This table brings together 11 point defects in crystals that contain yttrium and their gap between filled and empty levels and maximum atomic spin moment. The numbers come from HSE06 calculations run in VASP. The crystal structures had been relaxed beforehand with r2SCAN.

```
crystal,crystal structure,defect,gap between filled and empty levels (eV),max. spin moment of an atom (μB)
Na3CaYSe4,P-43m,"Ca-on-Y antisite, cell of 36 atoms",0.062,0.10
YCuO2,R-3m,"Cd-doped, cell of 28 atoms",0.646,0.22
Y2Sc2InN5,R3m,"Si-doped, cell of 30 atoms",0.000,0.22
YTaO4,P2/c,"Sn-doped, cell of 24 atoms",0.303,0.31
YVO4,I4_1/a,"Ti-doped, cell of 24 atoms",0.242,0.32
Y2CN2O2,P6_3/mmc,"B-doped, cell of 42 atoms",0.859,0.33
YSc2In3N6,Cm,"Sc vacancy (site 1 of 2), cell of 23 atoms",0.000,0.36
BaY2O4,spinel,"Ba vacancy, cell of 27 atoms",1.435,0.43
YSiTe3,–,"Si-on-Te antisite, sheet, cell of 40 atoms",1.409,0.44
YAlO3,R32,25% Ti,2.841,0.86
Y2TaNbO8,C2,"Nb-on-Y antisite (site 1 of 2), cell of 24 atoms",1.316,1.64
```

On the whole, crystals with a larger maximum atomic spin moment also have a larger gap between filled and empty levels, though not every pair follows this. The Sc vacancy in YSc2In3N6 goes against this: its maximum atomic spin moment is larger than that of Cd-doped YCuO2 (0.36 μB against 0.22 μB), yet its gap between filled and empty levels is smaller (0.000 eV against 0.646 eV).